This section reports the mean nearest-neighbour distances of 9 crystals that contain niobium. The values were computed at the r2SCAN level using GPAW. Unlike the other columns, the mean atomic mass comes from the formula alone.

| crystal | structure | mean atomic mass (u) | mean nearest-neighbour distance (Å) |
|---|---|---|---|
| Nb2Cd3Bi4 | P-43m | 151 | 2.809 |
| TaNbAs4 | P2/m | 96 | 2.605 |
| NbSe | Pm-3m | 86 | 2.518 |
| TaNbP2 | Pc | 84 | 2.533 |
| Ba2HfNbO6 | Fm-3m | 64 | 2.224 |
| NbS | P6_3/mmc | 62 | 2.401 |
| TiNbAlC | P6_3mc | 45 | 2.317 |
| NbVC2 | R-3m | 42 | 2.144 |
| TiNbC2 | R-3m | 41 | 2.197 |

The mean nearest-neighbour distance ranges from 2.144 Å for NbVC2 to 2.809 Å for Nb2Cd3Bi4. Where the mean atomic mass is higher, the mean nearest-neighbour distance is mostly larger too. The tendency does not hold for NbSe and TaNbP2. Of the two, NbSe has the higher mean atomic mass, at 86 u compared with 84 u. Its mean nearest-neighbour distance, however, is smaller: 2.518 Å compared with 2.533 Å.